The volume per atom and minimum direct gap of 13 crystals that contain titanium were calculated with r2SCAN in VASP 6.6.1 and are tabulated below.

```json
[
  {"crystal": "HfTiS4", "structure": "Cmmm", "volume per atom (Å³)": 21.08, "minimum direct gap (eV)": 0.2},
  {"crystal": "TiRu2Sn", "structure": "Heusler", "volume per atom (Å³)": 15.30, "minimum direct gap (eV)": 0.3},
  {"crystal": "HfTiPb2O6", "structure": "P4/mmm", "volume per atom (Å³)": 13.14, "minimum direct gap (eV)": 2.0},
  {"crystal": "HfTi3O8", "structure": "Pmmm", "volume per atom (Å³)": 10.96, "minimum direct gap (eV)": 2.2},
  {"crystal": "NaLaTi2O6", "structure": "Fm-3m", "volume per atom (Å³)": 11.64, "minimum direct gap (eV)": 2.2},
  {"crystal": "TiO2", "structure": "I4_1/amd", "volume per atom (Å³)": 11.47, "minimum direct gap (eV)": 2.8},
  {"crystal": "Mg2TiGeO6", "structure": "C2/m", "volume per atom (Å³)": 9.41, "minimum direct gap (eV)": 2.8},
  {"crystal": "Zr2HfTiO8", "structure": "Cmmm", "volume per atom (Å³)": 12.14, "minimum direct gap (eV)": 3.0},
  {"crystal": "Hf2TiGeO8", "structure": "P2", "volume per atom (Å³)": 12.37, "minimum direct gap (eV)": 3.5},
  {"crystal": "TiZnO3", "structure": "R-3", "volume per atom (Å³)": 10.35, "minimum direct gap (eV)": 3.5},
  {"crystal": "TiGeO4", "structure": "P312", "volume per atom (Å³)": 21.12, "minimum direct gap (eV)": 4.6},
  {"crystal": "HfTiSi2O8", "structure": "P3", "volume per atom (Å³)": 21.19, "minimum direct gap (eV)": 4.8},
  {"crystal": "Rb2TiF6", "structure": "P-3m1", "volume per atom (Å³)": 15.93, "minimum direct gap (eV)": 5.5}
]
```

HfTiSi2O8 has the largest volume per atom in the table, at 21.19 Å³, and Mg2TiGeO6 the smallest, at 9.41 Å³. No consistent connection between minimum direct gap and volume per atom appears in the table. Crystals that contain oxygen, 10 in number, average a volume per atom of 13.38 Å³, the others 17.44 Å³.